# Crystals that contain indium compared by Poisson's ratio, effective hole mass and density

For 13 crystals that contain indium, the Poisson's ratio, effective hole mass and density shown below come from calculations with PBE+D3(BJ), run in VASP.

```
crystal     structure  Poisson's ratio  hole mass (mₑ)  density (g/cm³)
InAgI4           P2/m           0.2902            0.83             5.83
InSbSe3           R3m           0.3027            0.38             6.12
GaInS2          P-6m2           0.2542            0.37             4.33
GaInS2         P6_3mc           0.2546            0.31             4.34
InS              C2/m           0.2674            0.30             5.30
In4SeS3            P1           0.2657            0.30             5.51
InSe             C2/m           0.2631            0.23             6.21
In4Te2SeS          Cm           0.2741            0.13             5.43
GaInTeSe          R3m           0.2474            0.12             5.49
GaIn3Se4         P3m1           0.2697            0.12             5.37
GaInSe2           R3m           0.2491            0.12             5.30
GaIn3TeSe3       P3m1           0.2697            0.11             5.49
InSe            P-6m2           0.2705            0.10             5.49
```

Set side by side, the Poisson's ratios and effective hole masses in the table do not follow each other in any obvious way. Looking at effective hole mass alone, InAgI4 leads with 0.83 mₑ, and InSe (P-6m2) trails with 0.10 mₑ.